For 9 crystals of space group R3m that contain carbon, the table reports the density of states near the Fermi level and volume per atom. These are calculated values: Quantum ESPRESSO was used with PBEsol throughout.

```
crystal     DOS within 0.2 eV of the Fermi level (states/eV per atom)  volume per atom (Å³)
TiCrCN                                                            0.7                  8.96
TiMoCN                                                            0.4                  9.78
TiWCN                                                             0.3                  9.88
Zr2Nb3C2N3                                                        0.3                 11.24
WSiC2                                                             0.4                 11.52
HfVWC2                                                            0.3                 11.81
ZrVWC2                                                            0.3                 11.97
Li2Sn2C3                                                          0.3                 13.86
Si5Ge4C                                                           0.1                 18.96
```

There is a tendency, with some exceptions, for the volume per atom to be smaller in crystals where the density of states near the Fermi level is higher. Compare WSiC2 with TiWCN. Although WSiC2 has the higher density of states near the Fermi level (0.4 states/eV per atom, against 0.3 states/eV per atom for TiWCN), its volume per atom of 11.52 Å³ is larger than the 9.88 Å³ of TiWCN. Consider TiCrCN 8.96 Å³, TiMoCN 9.78 Å³, TiWCN 9.88 Å³. Here a single element moves down its group, and the volume per atom goes up with every step.